All values of defect formation energy and density of states near the Fermi level in the table refer to 9 point defects in crystals that contain arsenic and were computed with GPAW at the PBEsol level.

| crystal | crystal structure | defect | defect formation energy (eV) | DOS within 0.4 eV of the Fermi level (states/eV per atom) |
|---|---|---|---|---|
| Ag3As | P6_3cm | Ag vacancy (site 3 of 4), cell of 23 atoms | 0.170 | 0.238 |
| CaAlAs | P3m1 | Al vacancy, cell of 26 atoms | 0.292 | 0.177 |
| YAs | rock salt | H interstitial, cell of 33 atoms | 0.669 | 0.141 |
| GaInBAs3 | P3m1 | Ga interstitial, cell of 25 atoms | 1.190 | 0.183 |
| Ga3Sb2As | P3m1 | Ga-on-As antisite, cell of 24 atoms | 1.365 | 0.225 |
| GaIn3Sb2As2 | Pm | In vacancy (site 1 of 3), cell of 31 atoms | 1.636 | 0.226 |
| W2As3 | C2/m | As-on-W antisite (6-fold site), cell of 30 atoms | 1.919 | 0.400 |
| GaIn2SbAs2 | P3m1 | In vacancy (next to 3 As and 1 Sb), cell of 23 atoms | 2.550 | 0.345 |
| TaNb3AsP3 | Pmm2 | Nb vacancy (next to 6 P), cell of 31 atoms | 4.922 | 0.417 |

In general, a higher defect formation energy goes along with a higher density of states near the Fermi level in this set. This trend does not hold for every pair, however. Of the Ga interstitial in GaInBAs3 and the Ag vacancy in Ag3As, the Ga interstitial in GaInBAs3 has the higher defect formation energy (1.190 eV against 0.170 eV), yet its density of states near the Fermi level (0.183 states/eV per atom) is lower than that of the Ag vacancy in Ag3As (0.238 states/eV per atom). The density of states near the Fermi level ranges from 0.141 states/eV per atom for the H interstitial in YAs to 0.417 states/eV per atom for the Nb vacancy in TaNb3AsP3. The defects considered here are neutral, with energies given for atoms exchanged with the pure elements.